Crystals that contain nitrogen, calculated mean nearest-neighbour distance and Fermi velocity

Calculations with r2SCAN+SOC in the unnamed code gave the mean nearest-neighbour distance and Fermi velocity of 13 crystals that contain nitrogen, which are listed here.

```
crystal  structure  mean nearest-neighbour distance (Å)  mean Fermi velocity (×10⁵ m/s)
AlWN2         P3m1                               1.8943                            2.37
TaN       wurtzite                               1.9626                            2.84
Ti2N     CdI2 type                               2.0894                            2.26
MoN      NiAs type                               2.1699                            3.47
TiNbN2        Pmm2                               2.1759                            2.87
TaN      rock salt                               2.1980                            9.65
HfNbN2        Pmm2                               2.2494                            3.31
InCu2N        R-3m                               2.2528                            5.74
HfN      rock salt                               2.2617                           11.00
In2AsN         R3m                               2.2963                            3.48
YHfN2         R-3m                               2.3063                            9.08
Mg2InN        R-3m                               2.3959                            5.64
InCd2N        R-3m                               2.5369                            5.33
```

Where the Fermi velocity is higher, the mean nearest-neighbour distance is usually larger as well. The tendency does not hold for TaN (rock salt) and In2AsN. The Fermi velocity of TaN (rock salt) is higher, 9.65 ×10⁵ m/s against 3.48 ×10⁵ m/s, but its mean nearest-neighbour distance, 2.1980 Å, is smaller than that of In2AsN, 2.2963 Å. The 3 crystals that contain hafnium have a mean Fermi velocity of 7.80 ×10⁵ m/s, the others one of 4.37 ×10⁵ m/s.